## Results for films that contain molybdenum: mean nearest-neighbour distance and net spin moment per atom

This entry records the mean nearest-neighbour distance and net spin moment per atom of 12 films that contain molybdenum. The values came from PBE calculations run in Quantum ESPRESSO 7.5.

| crystal | crystal structure | film | mean nearest-neighbour distance (Å) | net moment per atom (μB) |
|---|---|---|---|---|
| CoMoSi(110) | half-Heusler | 7.8 Å | 2.32 | 0.000 |
| Ta3Mo2N5(11-20) | – | 7 Å, Mo at the surface | 2.14 | 0.004 |
| NiPt2Mo(100) | – | 9 Å, Ni at the surface | 2.61 | 0.038 |
| TiMo2N3(101) | – | 8 Å, Ti at the surface | 1.96 | 0.059 |
| Ta2CoMo(110) | Heusler | 8.9 Å | 2.63 | 0.123 |
| VWMoSi2Ge(100) | – | 8 Å, V at the surface | 2.60 | 0.148 |
| VMo2N3(101) | – | 8 Å, V at the surface | 1.92 | 0.202 |
| CsFeMoP2(100) | I-4m2 | 5.9 Å | 2.55 | 0.467 |
| FeWMo(001) | – | 13 Å, W at the surface | 2.59 | 0.685 |
| FeMo2(001) | – | 13 Å, Mo at the surface | 2.59 | 0.744 |
| FeReMo(001) | – | 13 Å, Re at the surface | 2.57 | 0.777 |
| MnMo(100) | Cmmm | 10.9 Å | 2.55 | 0.906 |

MnMo(100) came out with the largest net spin moment per atom (0.906 μB), while CoMoSi(110) had the smallest net spin moment per atom (0.000 μB). In this table, knowing the net spin moment per atom of a crystal said little about its mean nearest-neighbour distance. Mean net spin moment per atom: 0.668 μB for the 4 crystals that contain iron, 0.185 μB for the others.